Table of mean nearest-neighbour distance, density and formation energy for crystals of three elements

Below you find the mean nearest-neighbour distance, density and formation energy for 9 crystals of three elements. The numbers are calculated values. We used PBEsol in VASP. The mean atomic mass is not a calculated result. It follows from the formula.

| crystal | mean nearest-neighbour distance (Å) | density (g/cm³) | formation energy (eV/atom) | mean atomic mass (u) |
|---|---|---|---|---|
| Ti4WC5 (R-3m) | 2.1453 | 7.256 | -0.763 | 43.54 |
| W2MoO9 (P4/mmm) | 1.9001 | 6.117 | -2.109 | 50.64 |
| Mn2FeCo5 (I4/mmm) | 2.4290 | 8.662 | 0.041 | 57.55 |
| TaAl3Cu2 (P4mm) | 2.6253 | 7.444 | -0.102 | 64.83 |
| Li2CuPb (F-43m) | 2.7515 | 7.368 | -0.220 | 71.16 |
| In3Ni2Au (Cccm) | 2.6535 | 9.816 | -0.180 | 109.80 |
| SrAuAs (P6_3/mmc) | 2.8216 | 8.252 | -0.934 | 119.84 |
| HfTiTe4 (Cmmm) | 2.7333 | 6.997 | -0.610 | 122.79 |
| Ga2InAu2 (P6_3/mmc) | 2.6549 | 10.807 | -0.258 | 129.64 |

The largest mean nearest-neighbour distance belongs to SrAuAs (2.8216 Å). The smallest mean nearest-neighbour distance belongs to W2MoO9 (1.9001 Å). In most cases a higher mean atomic mass goes with a larger mean nearest-neighbour distance. Take Ga2InAu2 and Li2CuPb. The mean atomic mass of Ga2InAu2 is higher, 129.64 u against 71.16 u. But its mean nearest-neighbour distance is smaller, 2.6549 Å against 2.7515 Å.